This table collects 11 crystals of space group C2 together with their mean nearest-neighbour distance and band gap. The values come from calculations with LDA, run in SIESTA 5.4.2.

```json
[
  {"crystal": "ZnCd2Te3", "mean nearest-neighbour distance (Å)": 2.6886, "band gap (eV)": 0.9},
  {"crystal": "Cd2Sn2AsP3", "mean nearest-neighbour distance (Å)": 2.5308, "band gap (eV)": 0.2},
  {"crystal": "TaNb3P4", "mean nearest-neighbour distance (Å)": 2.5031, "band gap (eV)": 0.0},
  {"crystal": "Zn2Cd4Te3S3", "mean nearest-neighbour distance (Å)": 2.4918, "band gap (eV)": 0.7},
  {"crystal": "Zn2Cd4TeS5", "mean nearest-neighbour distance (Å)": 2.4184, "band gap (eV)": 1.1},
  {"crystal": "YScN2", "mean nearest-neighbour distance (Å)": 2.2581, "band gap (eV)": 0.0},
  {"crystal": "Si8Ge2SnC", "mean nearest-neighbour distance (Å)": 2.2096, "band gap (eV)": 0.0},
  {"crystal": "SiGe3Sn2N8", "mean nearest-neighbour distance (Å)": 1.8413, "band gap (eV)": 1.5},
  {"crystal": "LiAg3Pt2H4", "mean nearest-neighbour distance (Å)": 1.7864, "band gap (eV)": 0.0},
  {"crystal": "Sc2B3N5", "mean nearest-neighbour distance (Å)": 1.6021, "band gap (eV)": 1.7},
  {"crystal": "WC3O8", "mean nearest-neighbour distance (Å)": 1.4325, "band gap (eV)": 0.0}
]
```

The band gap does not follow the mean nearest-neighbour distance in any clear way for these crystals. A similar mean nearest-neighbour distance does not mean a similar band gap: TaNb3P4 and Zn2Cd4Te3S3 have 2.5031 Å and 2.4918 Å, but 0.0 eV and 0.7 eV.